# Crystals that contain oxygen: volume per atom and density

Below are 7 crystals that contain oxygen. The volume per atom and density in the table come from PET-OMat-S calculations run in UPET.

```
crystal,volume per atom (Å³),density (g/cm³)
SrHfO3 (P6_3/mmc),14.75,7.1
ZnO (wurtzite),12.41,5.4
La4AlFe3O12 (Im-3m),11.93,6.6
HfTi2NbO8 (Pmmm),11.67,5.9
TaV3O8 (Pmmm),10.92,5.8
Cr2CuO4 (spinel),10.78,5.1
HfVCu2O4 (P4/mmm),10.62,8.2
```

Sorting by volume per atom does not put the density in any recognizable order. To get density in g/cm³, take the mean atomic mass in u, divide by the volume per atom in Å³, and multiply by 1.6605. Cr2CuO4 and HfVCu2O4 have nearly the same volume per atom (10.78 Å³ and 10.62 Å³), but clearly different densities: 5.1 g/cm³ and 8.2 g/cm³. Averaged over the 3 entries that contain hafnium, the density is 7.1 g/cm³. The remaining crystals average 5.7 g/cm³.